**Results for crystals of two elements, mean nearest-neighbour distance and elastic constant C12**

Below are mean nearest-neighbour distance and elastic constant C12 for 7 crystals of two elements. Every value comes from r2SCAN+D4 calculations done in VASP.

| crystal | structure | mean nearest-neighbour distance (Å) | C12 (GPa) |
|---|---|---|---|
| Cu2O | Pn-3m | 1.8376 | 126.27 |
| In2O | Pn-3m | 2.1717 | 52.15 |
| GaAs | zinc blende | 2.4432 | 53.26 |
| MgCl2 | R-3m | 2.4944 | 19.10 |
| CdTe | zinc blende | 2.8276 | 36.66 |
| BiSe | P-3m1 | 2.9257 | 28.65 |
| LaSb | rock salt | 3.2696 | 16.30 |

Looking down the mean nearest-neighbour distance column, the values run from 1.8376 Å for Cu2O to 3.2696 Å for LaSb. On the whole, mean nearest-neighbour distance and elastic constant C12 move in opposite directions. Where the mean nearest-neighbour distance is larger, the elastic constant C12 is mostly lower. Compared with In2O, GaAs has a larger mean nearest-neighbour distance, 2.4432 Å against 2.1717 Å, and nevertheless a higher elastic constant C12, 53.26 GPa against 52.15 GPa.